Isotopically pure lattice thermal conductivity at 300 K and maximum zone-centre phonon frequency without LO shift computed for crystals with the zinc-blende structure

Listed below are 9 crystals with the zinc-blende structure with their isotopically pure lattice thermal conductivity at 300 K and maximum zone-centre phonon frequency without LO shift, as calculated with PET-OMat-S+D3(BJ) in UPET.

```
crystal  lattice thermal conductivity at 300 K, single isotopes (W/(m K))  max. phonon at Γ, no LO shift (cm⁻¹)
MgTe                                                                  8.9                                239.62
CdSe                                                                  9.1                                167.30
GaAs                                                                 35.9                                263.62
AlSb                                                                 43.1                                317.35
ZnO                                                                  60.5                                377.89
InP                                                                  66.9                                296.24
AlAs                                                                 76.2                                360.31
AlP                                                                  95.7                                442.79
AlN                                                                 321.4                                654.88
```

A higher maximum zone-centre phonon frequency without LO shift mostly went together with a higher isotopically pure lattice thermal conductivity at 300 K. An exception was MgTe: its maximum zone-centre phonon frequency without LO shift of 239.62 cm⁻¹ was higher than the 167.30 cm⁻¹ of CdSe, yet its isotopically pure lattice thermal conductivity at 300 K, 8.9 W/(m K), was lower than that of CdSe, 9.1 W/(m K). The 4 crystals that contain aluminium had a mean isotopically pure lattice thermal conductivity at 300 K of 134.1 W/(m K), the others a mean of 36.3 W/(m K). The highest isotopically pure lattice thermal conductivity at 300 K was calculated for AlN, at 321.4 W/(m K), and the lowest isotopically pure lattice thermal conductivity at 300 K for MgTe, at 8.9 W/(m K).